### Worked example with crystals of space group R-3m that contain fluorine: formation energy and lattice parameter a

The table below lists the formation energy and lattice parameter a of 14 crystals of space group R-3m that contain fluorine, all calculated with PBE+U in VASP.

| crystal | formation energy (eV/atom) | a (Å) |
|---|---|---|
| Cs2Fe3SnF12 | -2.81 | 7.56 |
| Cs2Mn3GeF12 | -2.99 | 7.63 |
| Cs4MnFe3F12 | -2.83 | 6.35 |
| K4SrFe3F12 | -2.98 | 6.19 |
| Rb2LiV3F12 | -3.23 | 7.50 |
| VTl3F6 | -2.54 | 6.20 |
| Rb2EuBe2F8 | -3.57 | 5.60 |
| Cs4Mn3HgF12 | -2.82 | 6.48 |
| Rb2CaNiF6 | -3.17 | 6.19 |
| Rb4Ni3HgF12 | -2.54 | 6.14 |
| Li2FeAg3F8 | -2.17 | 6.03 |
| Rb2Mn3SnF12 | -2.96 | 7.65 |
| Cs2Ni3PbF12 | -2.52 | 7.46 |
| Rb2HfMn3F12 | -3.33 | 7.68 |

It is worth checking whether formation energy and lattice parameter a are related. For these crystals, no clear link can be seen.